# Volume per atom, formation energy and density across crystals of three elements

Below are volume per atom, formation energy and density of 7 crystals of three elements. None of the values is measured. They were computed in CP2K with PBE. Mean atomic mass comes from the chemical formula, not from the calculations.

| crystal | volume per atom (Å³) | mean atomic mass (u) | formation energy (eV/atom) | density (g/cm³) |
|---|---|---|---|---|
| NiPtSi4 (R-3m) | 15.0 | 61 | -0.3307 | 6.752 |
| Zn3Cd2O5 (I-4m2) | 14.1 | 50 | -1.2323 | 5.892 |
| Li3Al2Sb2 (C2/m) | 21.8 | 45 | -0.0957 | 3.470 |
| Sc2InN3 (P3m1) | 15.2 | 41 | -1.1024 | 4.505 |
| LuGa2Pd (Cmmm) | 19.3 | 105 | -0.6657 | 9.050 |
| Hf4CN3 (R-3m) | 11.8 | 96 | -1.7082 | 13.482 |
| Sn2Sb2Se5 (Cm) | 29.8 | 97 | -0.2897 | 5.429 |

For volume per atom, Sn2Sb2Se5 leads with 29.8 Å³. Hf4CN3 comes last with 11.8 Å³. The trend is positive. A larger volume per atom usually comes with a higher formation energy. The trend fails for Sc2InN3 and NiPtSi4. By volume per atom, Sc2InN3 is ahead: 15.2 Å³ against 15.0 Å³. By formation energy, the result is lower for Sc2InN3: -1.1024 eV/atom against -0.3307 eV/atom.